This table collects 6 films with (11-20) faces that contain phosphorus. Their density of states near the Fermi level and work function were calculated with the unnamed code at the r2SCAN level. We started from structures that had been relaxed with PBEsol.

```json
[
  {"crystal": "AlB2AsP2(11-20)", "crystal structure": "P3m1", "film": "5.0 Å", "DOS within 0.2 eV of the Fermi level (states/eV per atom)": 0.309, "work function (eV)": 5.4},
  {"crystal": "Ni2AsP(11-20)", "crystal structure": "P-6m2", "film": "8.7 Å", "DOS within 0.2 eV of the Fermi level (states/eV per atom)": 0.486, "work function (eV)": 5.1},
  {"crystal": "Si2As3P5(11-20)", "crystal structure": "–", "film": "9 Å, Si at the surface", "DOS within 0.2 eV of the Fermi level (states/eV per atom)": 0.495, "work function (eV)": 5.1},
  {"crystal": "Ge2As3P5(11-20)", "crystal structure": "–", "film": "9 Å, Ge at the surface", "DOS within 0.2 eV of the Fermi level (states/eV per atom)": 0.519, "work function (eV)": 4.9},
  {"crystal": "TaWMoP3(11-20)", "crystal structure": "P3m1", "film": "4.8 Å", "DOS within 0.2 eV of the Fermi level (states/eV per atom)": 0.427, "work function (eV)": 4.6},
  {"crystal": "ScP(11-20)", "crystal structure": "P6_3/mmc", "film": "9.2 Å", "DOS within 0.2 eV of the Fermi level (states/eV per atom)": 0.188, "work function (eV)": 4.3}
]
```

Among the crystals in the table, AlB2AsP2(11-20) has the largest work function at 5.4 eV, and ScP(11-20) has the smallest at 4.3 eV. Knowing the work function of a crystal here tells you little about its density of states near the Fermi level.